### Crystals of space group I2_12_12_1 that contain oxygen: lattice parameter a and lattice parameter b

The lattice parameter a and lattice parameter b given here for 8 crystals of space group I2_12_12_1 that contain oxygen were obtained by calculation, using SevenNet-l3i5 as implemented in SevenNet 0.13.0.

| crystal | a (Å) | b (Å) |
|---|---|---|
| MgZnSiO4 | 6.57 | 6.98 |
| LaZrNO2 | 5.92 | 5.95 |
| LaHfNO2 | 5.87 | 5.89 |
| LaTiNO2 | 5.65 | 5.66 |
| LaGeNO2 | 5.55 | 5.60 |
| SbNO | 5.32 | 5.93 |
| AsNO | 4.88 | 5.22 |
| PNO | 4.52 | 4.85 |

There is a tendency, with some exceptions, for the lattice parameter b to be larger in crystals where the lattice parameter a is larger. Compare LaTiNO2 with SbNO. Although LaTiNO2 has the larger lattice parameter a (5.65 Å, against 5.32 Å for SbNO), its lattice parameter b of 5.66 Å is smaller than the 5.93 Å of SbNO. Along LaTiNO2 5.65 Å, LaZrNO2 5.92 Å, LaHfNO2 5.87 Å, where one element is exchanged for the one below it in the same group, the lattice parameter a changes direction along the way.